**A table of density and volume per atom for elemental crystals**

The table below lists the density and volume per atom of 17 elemental crystals, calculated with RPBE in VASP.

```json
[
  {"crystal": "Ni (bcc)", "density (g/cm³)": 8.7, "volume per atom (Å³)": 11.25},
  {"crystal": "Cr (Pm-3m)", "density (g/cm³)": 6.6, "volume per atom (Å³)": 13.08},
  {"crystal": "Rh (fcc)", "density (g/cm³)": 11.9, "volume per atom (Å³)": 14.30},
  {"crystal": "Ru (Pm-3n)", "density (g/cm³)": 11.6, "volume per atom (Å³)": 14.45},
  {"crystal": "P (Pm-3m)", "density (g/cm³)": 3.5, "volume per atom (Å³)": 14.73},
  {"crystal": "P (Pm-3n)", "density (g/cm³)": 3.5, "volume per atom (Å³)": 14.85},
  {"crystal": "Ir (Pm-3n)", "density (g/cm³)": 20.8, "volume per atom (Å³)": 15.34},
  {"crystal": "Zn (P6_3/mmc)", "density (g/cm³)": 6.8, "volume per atom (Å³)": 15.86},
  {"crystal": "Al (C2/c)", "density (g/cm³)": 2.5, "volume per atom (Å³)": 17.98},
  {"crystal": "Si (Ia-3)", "density (g/cm³)": 2.5, "volume per atom (Å³)": 18.71},
  {"crystal": "Ta (Fddd)", "density (g/cm³)": 15.8, "volume per atom (Å³)": 19.02},
  {"crystal": "Ag (P6/mmm)", "density (g/cm³)": 9.4, "volume per atom (Å³)": 19.12},
  {"crystal": "Ge (I4_1/amd)", "density (g/cm³)": 6.1, "volume per atom (Å³)": 19.85},
  {"crystal": "Zr (P6/mmm)", "density (g/cm³)": 6.4, "volume per atom (Å³)": 23.67},
  {"crystal": "Sn (Immm)", "density (g/cm³)": 6.8, "volume per atom (Å³)": 28.89},
  {"crystal": "Lu (Pm-3n)", "density (g/cm³)": 9.0, "volume per atom (Å³)": 32.21},
  {"crystal": "Sb (R-3m)", "density (g/cm³)": 6.1, "volume per atom (Å³)": 33.17}
]
```

- Start with the extremes: the volume per atom is largest for Sb, at 33.17 Å³, and smallest for Ni, at 11.25 Å³.
- Sorting by density does not sort the crystals by volume per atom in any clear way, so the two seem unrelated in this table.
- The density of a crystal equals its mean atomic mass over its volume per atom. If these are in u and Å³, a factor of 1.6605 converts the ratio to g/cm³.

Since RPBE usually gives volumes a bit larger than measured, its densities tend to be a bit too low.